Table of density and density of states near the Fermi level for crystals that contain niobium

Calculated values only: density and density of states near the Fermi level of 16 crystals that contain niobium, obtained with VASP at the PBE level.

| crystal | density (g/cm³) | DOS within 0.2 eV of the Fermi level (states/eV per atom) |
|---|---|---|
| TaNb3Bi4 (Pmm2) | 11.555 | 0.308 |
| Ta2Nb2MoC5 (R-3m) | 10.553 | 0.400 |
| ZrHf2Nb (Pmm2) | 10.438 | 1.200 |
| TaNbN2 (Pmmn) | 11.599 | 0.429 |
| BaSc2NbO6 (R32) | 5.037 | 0.499 |
| NbMnRu2 (Heusler) | 9.787 | 0.743 |
| TiNbAl2Cu4 (P4/mmm) | 6.650 | 0.504 |
| TiNb4N5 (I4/mmm) | 7.686 | 0.461 |
| NbAl4Mo (F222) | 5.090 | 0.831 |
| TaNbRu2 (Pmmm) | 12.373 | 1.106 |
| NbIr (Pmma) | 14.543 | 1.007 |
| TaNb2WC4 (R3m) | 11.242 | 0.355 |
| HfTa2NbV2C4 (Pm) | 10.548 | 0.277 |
| TaNb3Bi2As2 (Cm) | 10.467 | 0.302 |
| Hf3Nb4 (Fmm2) | 10.882 | 1.532 |
| NbSnPb2O6 (Pmm2) | 7.310 | 0.133 |

- Between NbSnPb2O6 (0.133 states/eV per atom) and Hf3Nb4 (1.532 states/eV per atom) lies the whole spread of density of states near the Fermi level in this table.
- Plotted against each other, density and density of states near the Fermi level show no clear pattern for these crystals.
- For ZrHf2Nb the density is 10.438 g/cm³ and for HfTa2NbV2C4 it is 10.548 g/cm³, nearly equal. The density of states near the Fermi level, however, is 1.200 states/eV per atom for ZrHf2Nb and 0.277 states/eV per atom for HfTa2NbV2C4.